Below are volume per atom and density for 20 crystals of two elements. These are calculated values, obtained with PBEsol in VASP 6.6.1. The mean atomic mass is not a calculated result. It follows from the formula.

| crystal | structure | volume per atom (Å³) | mean atomic mass (u) | density (g/cm³) |
|---|---|---|---|---|
| Si7Ge | Amm2 | 20.4 | 34 | 2.7 |
| MgSi3 | I4/mmm | 15.5 | 27 | 2.9 |
| YCl | R-3m | 28.2 | 62 | 3.7 |
| GaP | R-3m | 20.2 | 50 | 4.1 |
| In3Bi | ReO3 type | 55.4 | 138 | 4.1 |
| ZnS | P6_3mc | 19.2 | 49 | 4.2 |
| AlIn | Cmmm | 21.2 | 71 | 5.6 |
| MoS2 | Pnnm | 15.9 | 53 | 5.6 |
| Ga8N7 | P1 | 12.0 | 44 | 6.0 |
| SnO2 | P4_2/nmc | 11.4 | 50 | 7.3 |
| Mn3Si | Fm-3m | 10.8 | 48 | 7.4 |
| In3Sb | Fm-3m | 25.9 | 117 | 7.5 |
| PbH2 | rutile | 15.3 | 70 | 7.6 |
| Ni7Ge4 | P-6m2 | 12.0 | 64 | 8.8 |
| FeGe | P2_13 | 12.0 | 64 | 8.9 |
| BBi | zinc blende | 20.3 | 110 | 9.0 |
| Hf3Si2 | P4/mbm | 17.6 | 118 | 11.2 |
| ScAu3 | Fm-3m | 17.6 | 159 | 15.0 |
| W2B | I4/mcm | 12.2 | 126 | 17.2 |
| Pt3Bi | Cu3Au type | 17.4 | 199 | 18.9 |

Where the mean atomic mass is higher, the density is mostly higher too. Compare In3Bi with Ni7Ge4. The mean atomic mass is 138 u for In3Bi and 64 u for Ni7Ge4. The density is 4.1 g/cm³ for In3Bi and 8.8 g/cm³ for Ni7Ge4, so In3Bi has the lower density despite its higher mean atomic mass. The volume per atom of In3Bi is 55.4 Å³, against 12.0 Å³ for Ni7Ge4. This explains why In3Bi is less dense despite its heavier atoms. Density is mean atomic mass over volume per atom. YCl and Ga8N7 also break the trend. The mean atomic mass is higher for YCl: 62 u against 44 u. The density of YCl is nevertheless lower than that of Ga8N7, at 3.7 g/cm³ against 6.0 g/cm³. Density equals mean atomic mass over volume per atom. For YCl the mass is larger, but the volume per atom is also larger: 28.2 Å³ compared with 12.0 Å³ for Ga8N7. The volume wins, so YCl is less dense. The density ranges from 2.7 g/cm³ for Si7Ge to 18.9 g/cm³ for Pt3Bi.